For this exercise we take 10 films with (100) faces and tabulate their mean nearest-neighbour distance and surface energy. Every value was calculated with MACE-MPA-0+D3(BJ), using MACE 0.3.16.

| crystal | crystal structure | film | mean nearest-neighbour distance (Å) | surface energy (J/m²) |
|---|---|---|---|---|
| In2SeS(100) | Pmn2_1 | 6.0 Å | 2.530 | 0.706 |
| Al3PN2(100) | Imm2 | 5.0 Å | 1.919 | 1.772 |
| In5SbAs2P2(100) | Imm2 | 6.6 Å | 2.589 | 0.668 |
| MgGeN2(100) | Pna2_1 | 11.0 Å | 1.883 | 2.105 |
| SiPbO4(100) | Pmn2_1 | 4.5 Å | 1.832 | 0.900 |
| GeSnO4(100) | Cmmm | 6.5 Å | 1.905 | 1.135 |
| In3Ru(100) | P4_2/mnm | 14.0 Å | 2.677 | 1.564 |
| ZnGeN2(100) | Pna2_1 | 8.2 Å | 1.863 | 1.891 |
| Ga2O3(100) | C2/m | 6.0 Å | 1.878 | 0.668 |
| TiO2(100) | Pbcn | 6.8 Å | 1.852 | 1.468 |

Of the crystals listed, 3 contain nitrogen. Their mean surface energy is 1.923 J/m², against 1.016 J/m² for the others. In this table there is no clear relation between the surface energy and the mean nearest-neighbour distance.